### Calculated bulk modulus and shear modulus of crystals that contain yttrium

For 13 crystals that contain yttrium, the bulk modulus and shear modulus were calculated with MACE-MPA-0 in MACE. The values are collected in the following table.

```json
[
  {"crystal": "Cs2YAuI6 (P4/mmm)", "bulk modulus (GPa)": 12, "shear modulus (GPa)": 7},
  {"crystal": "YAlO3 (cubic perovskite)", "bulk modulus (GPa)": 191, "shear modulus (GPa)": 128},
  {"crystal": "LuYO3 (P3m1)", "bulk modulus (GPa)": 155, "shear modulus (GPa)": 49},
  {"crystal": "CaYAgGe (C2/m)", "bulk modulus (GPa)": 52, "shear modulus (GPa)": 24},
  {"crystal": "Y2ScAlN4 (R-3m)", "bulk modulus (GPa)": 186, "shear modulus (GPa)": 112},
  {"crystal": "YSc2InN4 (P2/m)", "bulk modulus (GPa)": 174, "shear modulus (GPa)": 121},
  {"crystal": "Li2CeYSe4 (C2/m)", "bulk modulus (GPa)": 29, "shear modulus (GPa)": 16},
  {"crystal": "Y2O3 (Pnma)", "bulk modulus (GPa)": 133, "shear modulus (GPa)": 63},
  {"crystal": "YMn6Ge5Sn (P-6m2)", "bulk modulus (GPa)": 103, "shear modulus (GPa)": 78},
  {"crystal": "YZrFe2Co2 (Imm2)", "bulk modulus (GPa)": 117, "shear modulus (GPa)": 40},
  {"crystal": "LaYCr2O6 (R3)", "bulk modulus (GPa)": 164, "shear modulus (GPa)": 77},
  {"crystal": "Y4GaAgHg2 (R-3m)", "bulk modulus (GPa)": 62, "shear modulus (GPa)": 25},
  {"crystal": "YTaWMo3 (R3m)", "bulk modulus (GPa)": 181, "shear modulus (GPa)": 56}
]
```

Of all entries, YAlO3 shows the highest shear modulus and Cs2YAuI6 the lowest, with values of 128 GPa and 7 GPa. A crystal with a higher bulk modulus usually also has a higher shear modulus, with some exceptions.

One counterexample is LuYO3, whose bulk modulus of 155 GPa is higher than that of YMn6Ge5Sn (103 GPa). Its shear modulus of 49 GPa is nevertheless lower than the 78 GPa found for YMn6Ge5Sn. A further exception is YTaWMo3 against LaYCr2O6: its bulk modulus is higher (181 GPa against 164 GPa), yet its shear modulus is lower (56 GPa against 77 GPa).